I ran HSE06 calculations in VASP for 15 crystals of space group P-6m2. The table gives their minimum direct gaps. The geometries come from an earlier relaxation with r2SCAN+rVV10. That is not the method behind the values here. The mean atomic mass is not a result of the calculations. It follows from the formula.

```
crystal	mean atomic mass (u)	minimum direct gap (eV)
ScPbAsBr2	97.38	1.704
ScPbPI2	107.39	1.553
SiSnC2	42.70	1.379
AlB2N3	15.10	0.955
ScPbPBr2	88.59	1.709
YPbPI2	116.18	1.542
MoTe2	117.05	1.495
CuAgSi4N6	30.65	1.395
Al2B2PN3	18.57	0.869
BN	12.41	5.876
ZnPbSe2	107.63	0.775
LaPbPI2	126.18	0.617
ScPbSbBr2	106.74	1.350
InBN2	38.41	0.544
GeSiC2	31.18	2.448
```

In this set, the mean atomic mass doesn't follow the minimum direct gap in any clear direction. Moving one element down its group, we get ScPbPBr2 1.709 eV, ScPbAsBr2 1.704 eV, ScPbSbBr2 1.350 eV. The minimum direct gap is lower at each step. For minimum direct gap, BN is at the top with 5.876 eV. InBN2 is at the bottom with 0.544 eV.